This page collects calculated minimum direct gap, ionisation energy and electron affinity for 8 films that contain arsenic. The calculations used PBEsol+D3 as implemented in GPAW. The crystal structures were relaxed beforehand with PBEsol.

| crystal | crystal structure | film | minimum direct gap (eV) | ionisation energy (eV) | electron affinity (eV) |
|---|---|---|---|---|---|
| AlGaInAs3(100) | Imm2 | 10.3 Å | 0.96 | 5.0 | 4.4 |
| Al4SbAs3(10-10) | – | 14 Å, Sb at the surface | 0.77 | 4.5 | 3.8 |
| Ga3AsP2(100) | Imm2 | 7.8 Å | 1.32 | 5.2 | 4.1 |
| BAs(110) | zinc blende | 10.1 Å | 1.55 | 5.0 | 4.7 |
| Al2BAs3(010) | – | 11 Å, As at the surface | 0.74 | 4.6 | 4.1 |
| MgGeAs2(010) | Pna2_1 | 8.4 Å | 1.26 | 5.2 | 4.2 |
| AlGaAsP(010) | Pmc2_1 | 20.4 Å | 1.18 | 5.2 | 4.2 |
| AlAs(10-10) | – | 14 Å, As at the surface | 1.56 | 5.4 | 4.0 |

Sorting by ionisation energy roughly sorts by minimum direct gap too: a higher ionisation energy mostly goes with a larger minimum direct gap. Compare AlGaAsP(010) and BAs(110): the ionisation energy of AlGaAsP(010) is higher (5.2 eV against 5.0 eV), while its minimum direct gap of 1.18 eV is smaller than the 1.55 eV of BAs(110). AlAs(10-10) has the largest minimum direct gap, at 1.56 eV. Al2BAs3(010) has the smallest, at 0.74 eV.